For 10 crystals of the CsCl type, lattice parameter a and elastic constant C11 were calculated with CHGNet 0.3.0 in the chgnet package and are tabulated below.

```
crystal  a (Å)  C11 (GPa)
AlIr      3.02        282
LuMg      3.73         56
LuZn      3.50         76
ScRu      3.21        213
HfPt      3.33        188
CoGe      2.90        251
ZnAg      3.18         86
LiIn      3.40         15
HfRu      3.25        231
MnAu      3.22        108
```

The elastic constant C11 spans from 15 GPa for LiIn to 282 GPa for AlIr. Crystals whose elastic constant C11 is higher tend to have a smaller lattice parameter a. Compared with ZnAg, HfRu has a higher elastic constant C11 (231 GPa, 86 GPa) and still a larger lattice parameter a (3.25 Å, 3.18 Å).